For 10 films with (11-20) faces, band gap, electron affinity, surface energy and ionisation energy were calculated with PBEsol, using VASP.

```
crystal          crystal structure    film  band gap (eV)  electron affinity (eV)  surface energy (J/m²)  ionisation energy (eV)
CsBrF6(11-20)                  R-3  11.9 Å            3.8                   4.404                    0.1                     8.3
LiAlS2(11-20)                  R3m   5.6 Å            2.0                   4.172                    0.5                     6.2
AlAuTe2(11-20)                P3m1   4.4 Å            1.8                   3.656                    0.1                     5.5
Al2GaAs3(11-20)               P3m1   4.0 Å            1.7                   3.788                    0.6                     5.5
Zn4CdTe5(11-20)                R3m   8.7 Å            1.7                   3.515                    0.3                     5.2
CaCdAsBr(11-20)              P-6m2   9.6 Å            1.5                   3.038                    0.1                     4.5
HfSiC2(11-20)                  R3m   6.6 Å            0.8                   3.037                    1.7                     3.9
BaNiO3(11-20)               P6_3mc  11.2 Å            0.6                   4.138                    0.9                     4.8
InAlN2(11-20)                  R3m   4.9 Å            0.5                   4.451                    1.7                     5.0
In3Sb2P(11-20)                P3m1   6.7 Å            0.3                   4.521                    0.5                     4.8
```

CsBrF6(11-20) has the largest band gap in the table, 3.8 eV, and In3Sb2P(11-20) the smallest, 0.3 eV. Where the band gap is larger, the ionisation energy is usually higher too. Compare CaCdAsBr(11-20) and InAlN2(11-20): the band gap is larger for CaCdAsBr(11-20) (1.5 eV, against 0.5 eV), but the ionisation energy is lower (4.5 eV, against 5.0 eV).